Crystals that contain caesium: minimum direct gaps

Minimum direct gaps of 12 crystals that contain caesium, from RPBE calculations in GPAW. Before these calculations, all structures were relaxed with PBEsol. The mean atomic mass is not calculated but taken from the formula.

```
crystal,minimum direct gap (eV),mean atomic mass (u)
Cs2InAgBr6 (Fm-3m),0.158,97
CsLaSn2O6 (I-42m),1.209,61
CsPbBr3 (cubic perovskite),1.571,116
CsPbBr3 (I4/mcm),1.792,116
CsBr2Cl (P4/mmm),1.821,82
Cs2Pb2Br3Cl3 (P4mm),2.030,103
CsLiTa2O6 (P4/mmm),2.174,60
CsTeCN (Pnma),3.154,72
CsSeCN (Pnma),3.905,59
CsCSN (Pnma),4.364,48
CsLuHf2O6 (Pmm2),4.490,76
CsCNO (Pnma),4.822,44
```

The largest minimum direct gap belongs to CsCNO at 4.822 eV, the smallest minimum direct gap to Cs2InAgBr6 at 0.158 eV. Crystals with a higher mean atomic mass mostly have a smaller minimum direct gap. For Cs2Pb2Br3Cl3 the mean atomic mass is higher than for CsLaSn2O6 (103 u, 61 u), but the minimum direct gap is larger (2.030 eV, 1.209 eV). Crystals that contain carbon (4 of them) average 4.061 eV in minimum direct gap, against 1.906 eV for the others.